# Computed band gap and mean nearest-neighbour distance for a set of films with (111) faces that contain oxygen

Listed below are 8 films with (111) faces that contain oxygen together with their band gap and mean nearest-neighbour distance, as calculated with PBEsol in VASP 6.6.1.

```
crystal        crystal structure                     film  band gap (eV)  mean nearest-neighbour distance (Å)
Li2O(111)           antifluorite                   10.6 Å            3.0                               1.9821
Na3LiO2(111)                   –  13 Å, Li at the surface            2.1                               2.3710
CeO2(111)               fluorite                   12.5 Å            1.9                               2.3152
Na2O(111)           antifluorite                   16.0 Å            1.7                               2.3949
Ag2O(111)                  Pn-3m                    5.4 Å            0.7                               2.0449
Cu2O(111)                  Pn-3m                    7.3 Å            0.6                               1.8307
KNa3O2(111)                    –   13 Å, K at the surface            0.5                               2.4236
Na2Li8O5(111)                  –  13 Å, Na at the surface            0.2                               2.0059
```

Of the crystals in the table, Li2O(111) has the largest band gap, at 3.0 eV, and Na2Li8O5(111) the smallest, at 0.2 eV. No clear connection between the mean nearest-neighbour distance and the band gap emerges from these data.